Mean nearest-neighbour distance, band gap and effective electron mass of crystals of space group Cmmm that contain oxygen

SIESTA was used with PW91 to calculate mean nearest-neighbour distance, band gap and effective electron mass. The calculations cover 6 crystals of space group Cmmm that contain oxygen. The table below gives the results. The mean atomic mass is not a calculated result. It follows directly from the chemical formula. PW91 usually gives band gaps that are smaller than measured ones.

<table>
<tr><th>crystal</th><th>mean atomic mass (u)</th><th>mean nearest-neighbour distance (Å)</th><th>band gap (eV)</th><th>electron mass (mₑ)</th></tr>
<tr><td>VGaO4</td><td>31</td><td>1.896</td><td>0.4</td><td>0.704</td></tr>
<tr><td>SiSn3O8</td><td>43</td><td>1.940</td><td>0.4</td><td>0.163</td></tr>
<tr><td>ZrGeO4</td><td>38</td><td>1.979</td><td>1.0</td><td>0.325</td></tr>
<tr><td>Ba2SrTi3O9</td><td>43</td><td>2.156</td><td>1.7</td><td>0.577</td></tr>
<tr><td>Sr3ZrSn2O9</td><td>49</td><td>2.229</td><td>1.9</td><td>0.287</td></tr>
<tr><td>Sr3ZrHf2O9</td><td>57</td><td>2.244</td><td>3.5</td><td>0.494</td></tr>
</table>

Of the crystals in the table, 3 contain strontium. Their mean band gap is 2.4 eV. For the rest the mean is 0.6 eV. Crystals with a larger mean nearest-neighbour distance mostly have a larger band gap as well.